### Worked example: lattice parameter a, band gap and density of crystals of space group P2_1/m that contain oxygen

The lattice parameter a, band gap and density of 7 crystals of space group P2_1/m that contain oxygen were calculated with PBEsol in ABINIT, and the results are collected in the following table.

| crystal | a (Å) | band gap (eV) | density (g/cm³) |
|---|---|---|---|
| BaSO3 | 4.6308 | 4.3 | 4.50 |
| KClO3 | 4.6372 | 5.4 | 2.35 |
| NaClO3 | 4.1974 | 5.1 | 2.52 |
| PbSO3 | 4.4777 | 3.3 | 6.59 |
| CuBiO2 | 6.0331 | 0.7 | 7.96 |
| Li2H4BrClO2 | 5.4637 | 5.0 | 2.38 |
| KIO3 | 4.3056 | 2.9 | 3.75 |

The density ranges from 2.35 g/cm³ for KClO3 up to 7.96 g/cm³ for CuBiO2. As a rule, though not without exceptions, a higher density goes together with a smaller band gap in this table. One exception is BaSO3 compared with KIO3. Its density of 4.50 g/cm³ exceeds the 3.75 g/cm³ of KIO3, while its band gap of 4.3 eV is larger than the 2.9 eV of KIO3. Averaging the density over the 3 crystals that contain chlorine gives 2.42 g/cm³, compared with 5.70 g/cm³ for the rest.